### Calculated band gaps of crystals of space group P-4m2 that contain oxygen

Calculated band gaps for 9 crystals of space group P-4m2 that contain oxygen are given in the table. The calculations used G0W0@PBE as implemented in ABINIT. Before these calculations, the structures were relaxed with a different method, PBE. Note that the mean atomic mass column comes from the chemical formula, not from the calculations.

```json
[
  {"crystal": "ZrHfO4", "mean atomic mass (u)": 55.62, "band gap (eV)": 5.857},
  {"crystal": "ScTaO4", "mean atomic mass (u)": 48.32, "band gap (eV)": 3.990},
  {"crystal": "ZrTiO4", "mean atomic mass (u)": 33.85, "band gap (eV)": 3.811},
  {"crystal": "MgZnO2", "mean atomic mass (u)": 30.42, "band gap (eV)": 3.496},
  {"crystal": "NbAlO4", "mean atomic mass (u)": 30.65, "band gap (eV)": 3.356},
  {"crystal": "LaTaO4", "mean atomic mass (u)": 63.98, "band gap (eV)": 3.285},
  {"crystal": "YNbO4", "mean atomic mass (u)": 40.97, "band gap (eV)": 2.755},
  {"crystal": "LaNbO4", "mean atomic mass (u)": 49.30, "band gap (eV)": 2.249},
  {"crystal": "GeSnO4", "mean atomic mass (u)": 42.56, "band gap (eV)": 1.293}
]
```

Within this table, knowing the mean atomic mass of a crystal tells one little about its band gap. The largest band gap in the table belongs to ZrHfO4 (5.857 eV), and the smallest to GeSnO4 (1.293 eV).